## Table of formation energy, mean nearest-neighbour distance and density for crystals of three elements

For each of 16 crystals of three elements, the table gives formation energy, mean nearest-neighbour distance and density. Values are results of PET-OMat-S calculations carried out with UPET.

```
crystal            formation energy (eV/atom)  mean nearest-neighbour distance (Å)  density (g/cm³)
NdPt2Si2 (I4/mmm)                     -1.0312                                 2.60           10.933
CaPt2P2 (I4/mmm)                      -0.7566                                 2.53            9.428
Ti3Co8W (R3m)                         -0.2166                                 2.47            9.109
AlNi6Pd (P4/mmm)                      -0.1914                                 2.51            8.681
MnFe2Ni3 (Pmmm)                       -0.0365                                 2.50            8.313
Ti2AlRu3 (P-3m1)                      -0.7678                                 2.62            8.277
CoCu5Sn6 (P-3m1)                      -0.0192                                 2.62            7.961
AlCuAg (Imm2)                         -0.1056                                 2.62            7.471
CoPdSi2 (P4mm)                        -0.4286                                 2.36            7.145
GeSn3Pb4 (P2)                          0.1864                                 2.84            6.817
GaCuSe2 (P4/mmm)                      -0.2259                                 2.64            6.450
AlIn7N8 (P-42m)                       -0.1295                                 2.10            6.395
ZrPbS3 (Pnma)                         -1.1557                                 2.59            5.226
Li2CuI3 (P-3m1)                       -0.8550                                 2.93            4.913
ScAlN2 (Pmmn)                         -1.5363                                 2.09            4.128
Si5Ge2C3 (Imm2)                        0.1337                                 2.01            3.844
```

Of the crystals listed, Li2CuI3 has the largest mean nearest-neighbour distance, at 2.93 Å, and Si5Ge2C3 the smallest, at 2.01 Å. Within this set, the density does not follow the mean nearest-neighbour distance in any evident way. NdPt2Si2 and AlCuAg have nearly the same mean nearest-neighbour distance (2.60 Å and 2.62 Å) but clearly different densities (10.933 g/cm³ and 7.471 g/cm³).